# Calculated transverse speed of sound, Young's modulus, volume per atom and longitudinal speed of sound of crystals of space group P-4m2

The following 14 crystals of space group P-4m2 are listed with their transverse speed of sound, Young's modulus, volume per atom and longitudinal speed of sound, as calculated with SevenNet-l3i5 in the program SevenNet.

```
crystal       transverse speed of sound (km/s)  Young's modulus (GPa)  volume per atom (Å³)  longitudinal speed of sound (km/s)
Zn5CuO6                                  2.376                  85.90                12.298                                 5.6
FeCoNi3Pd3                               2.413                 149.96                12.841                                 4.6
Si2GeC                                   3.473                 119.73                15.488                                 6.7
Nb5Ga2W                                  2.604                 173.81                17.151                                 5.3
SiGe3                                    2.730                  86.72                22.816                                 5.1
GaAlAs2                                  2.620                  76.53                23.796                                 4.9
Al3AgAs2Se2                              1.897                  41.53                24.581                                 4.3
Al3GaSb2P2                               2.729                  73.35                24.863                                 5.0
Th2AsPTe2                                1.661                  63.12                27.027                                 3.5
In3AgAs2Se2                              1.794                  46.36                29.340                                 3.6
TiAlSb2                                  1.471                  26.05                30.948                                 3.8
Ba3Sr3GaBiO2                             1.622                  35.55                31.375                                 3.0
Cd2TeSe                                  1.512                  33.42                33.053                                 3.1
AlTlSb2                                  1.356                  28.97                34.261                                 3.0
```

Crystals with a larger volume per atom tend to have a lower Young's modulus. One counterexample is Nb5Ga2W, whose volume per atom of 17.151 Å³ is larger than that of Zn5CuO6 (12.298 Å³), although its Young's modulus, 173.81 GPa, is higher than the 85.90 GPa of Zn5CuO6.